### Crystals that contain hydrogen: elastic constant C12 and minimum optical phonon frequency

For 10 crystals that contain hydrogen, elastic constant C12 and minimum optical phonon frequency were calculated with PET-MAD-S 1.6, using UPET. The results are tabulated below.

```
crystal     structure  C12 (GPa)  min. optical phonon at Γ (cm⁻¹)
LuH2         fluorite         39                           1085.8
BaAsH             R3m         22                            100.5
BaSrLi2H6      P4/mmm         13                             87.6
Ba2Hf2H3N3      P-4m2         72                             81.2
KHCl2          I4/mcm         17                             74.2
LaH2F          P4/mmm          5                             70.7
YScAg2H8          I-4         67                             53.5
YH2F           P4/mmm          9                            −29.5
ScH2F          P4/mmm          4                           −184.9
Ba2ZnH6        I4/mmm          4                           −385.2
```

No monotonic trend in elastic constant C12 down the group: ScH2F 4 GPa, YH2F 9 GPa, LaH2F 5 GPa. A higher minimum optical phonon frequency generally goes with a higher elastic constant C12, though not in every case. An exception: BaSrLi2H6 has a higher minimum optical phonon frequency than YScAg2H8 (87.6 cm⁻¹, 53.5 cm⁻¹), while its elastic constant C12 of 13 GPa is lower than the 67 GPa of YScAg2H8. Phonon table: any negative frequency listed is an imaginary one and shows that this form of the structure is not stable. Some of these crystals exist only on paper. The calculations do not show which of them can be made.